A look at the maximum shift of a host atom and outward shift of the neighbours of point defects in crystals that contain arsenic

What follows is a table of maximum shift of a host atom and outward shift of the neighbours for 12 point defects in crystals that contain arsenic, all of it calculated with PBEsol in VASP 6.6.1.

```
crystal	crystal structure	defect	max. shift of a host atom (Å)	mean outward shift of neighbours (Å)
SrFe2As2	I4/mmm	As-on-Fe antisite, cell of 25 atoms	0.29	0.283
Al2GaSb2As	Imm2	Sb-on-As antisite, cell of 30 atoms	0.15	0.146
GaAs	zinc blende	As-on-Ga antisite, cell of 32 atoms	0.13	0.132
Al2GaAsP2	P3m1	As-on-Ga antisite, cell of 24 atoms	0.12	0.117
NiIrAs	P4/nmm	Ir-on-Ni antisite, cell of 24 atoms	0.07	0.056
Al2GaIn2As5	R3m	Al-on-As antisite (next to 4 In), cell of 30 atoms	0.17	0.004
Ga2InAs3	Pmm2	Ga-on-In antisite, cell of 24 atoms	0.13	-0.130
Ga3As2P	P3m1	P vacancy, cell of 23 atoms	0.64	-0.172
Sb3AsSe3	R3m	As vacancy, cell of 27 atoms	1.11	-0.180
Ga2AsP	R3m	Ga vacancy (next to 1 As and 3 P), cell of 27 atoms	0.35	-0.202
In4SbAsP2	R3m	P vacancy (site 2 of 2), cell of 31 atoms	1.30	-0.333
Ga3B4As7	R3m	Ga vacancy (site 1 of 3), cell of 41 atoms	0.43	-0.356
```

Crystals with a larger maximum shift of a host atom mostly turn out to have a smaller outward shift of the neighbours. The tendency does not hold for the As-on-Fe antisite in SrFe2As2 compared with the Ir-on-Ni antisite in NiIrAs. Although the maximum shift of a host atom of the As-on-Fe antisite in SrFe2As2 is larger (0.29 Å against 0.07 Å), its outward shift of the neighbours, 0.283 Å, is larger than the 0.056 Å of the Ir-on-Ni antisite in NiIrAs. A further case is the Sb-on-As antisite in Al2GaSb2As compared with the As-on-Ga antisite in Al2GaAsP2. Here the Sb-on-As antisite in Al2GaSb2As has the larger maximum shift of a host atom (0.15 Å, against 0.12 Å for the As-on-Ga antisite in Al2GaAsP2), and still its outward shift of the neighbours of 0.146 Å is larger than the 0.117 Å I obtained for the As-on-Ga antisite in Al2GaAsP2. If I sort the table by outward shift of the neighbours, the As-on-Fe antisite in SrFe2As2 comes out on top at 0.283 Å and the Ga vacancy in Ga3B4As7 at the bottom at −0.356 Å. If I separate the 3 crystals that contain aluminium from the others, their mean outward shift of the neighbours comes to 0.089 Å, compared with −0.100 Å.